### Computed density and mean nearest-neighbour distance for a set of crystals that contain phosphorus

Using UPET with PET-MAD-S 1.6, we calculated the density and mean nearest-neighbour distance of 7 crystals that contain phosphorus. The table summarizes the values. The mean atomic mass column follows from the chemical formula and does not depend on the calculations.

```
crystal,structure,density (g/cm³),mean atomic mass (u),mean nearest-neighbour distance (Å)
Hg2GeSnBi3P,P1,7.92,156.3,2.5993
Be3TlBi2P,P-6m2,7.32,97.2,2.4529
Pb2BiPS6,C2/m,6.02,84.7,2.4506
Ga2In2SbAsP2,Cm,5.09,78.5,2.4695
GaInAsP,P-4m2,4.98,72.6,2.4774
Ga2AsP,Pmn2_1,4.74,61.3,2.3817
InBPN,P3m1,5.11,42.7,1.8166
```

The mean atomic mass and the density mostly move in the same direction. A crystal with a higher mean atomic mass usually also has a higher density. Compare GaInAsP and InBPN: the mean atomic mass is higher for GaInAsP (72.6 u as opposed to 42.7 u), yet the density of GaInAsP is lower, at 4.98 g/cm³ against 5.11 g/cm³. The relation used here is simple. Density is the mean atomic mass divided by the volume per atom, and with u and Å³ as units the conversion factor to g/cm³ is 1.6605. Of the crystals in the table, Hg2GeSnBi3P has the highest density, at 7.92 g/cm³, and Ga2AsP has the lowest, at 4.74 g/cm³.